Crystals that contain aluminium, calculated densities of states near the Fermi level

The following densities of states near the Fermi level values were obtained from FLEUR calculations with PBEsol. The set comprised 11 crystals that contain aluminium. Before these calculations, all structures were relaxed with r2SCAN. The mean atomic mass listed was obtained from the formula of each crystal.

| crystal | DOS within 0.2 eV of the Fermi level (states/eV per atom) | mean atomic mass (u) |
|---|---|---|
| BaAl2SnO6 (P4/mmm) | 0.22 | 40.60 |
| Al2SnPbO6 (P4/mmm) | 0.23 | 47.59 |
| Al5W (R32) | 0.26 | 53.12 |
| Al2Pd (P-62m) | 0.34 | 53.46 |
| Al2Ru (Cmcm) | 0.36 | 51.68 |
| Al2NiRh (P4/mmm) | 0.42 | 53.89 |
| Ta2Al5Cu (P4/mmm) | 0.52 | 70.04 |
| AlMo (Cmmm) | 0.57 | 61.47 |
| Al3NiRu2 (P4/mmm) | 0.59 | 56.96 |
| AlRu7 (P-6m2) | 0.79 | 91.81 |
| Ta2Al3Co (R-3m) | 0.80 | 83.63 |

In most cases, the crystals with the higher density of states near the Fermi level also showed the higher mean atomic mass. The trend did not hold for Al3NiRu2 compared with Ta2Al5Cu. Although Al3NiRu2 had the higher density of states near the Fermi level (0.59 states/eV per atom versus 0.52 states/eV per atom), its mean atomic mass (56.96 u) was lower than that of Ta2Al5Cu (70.04 u).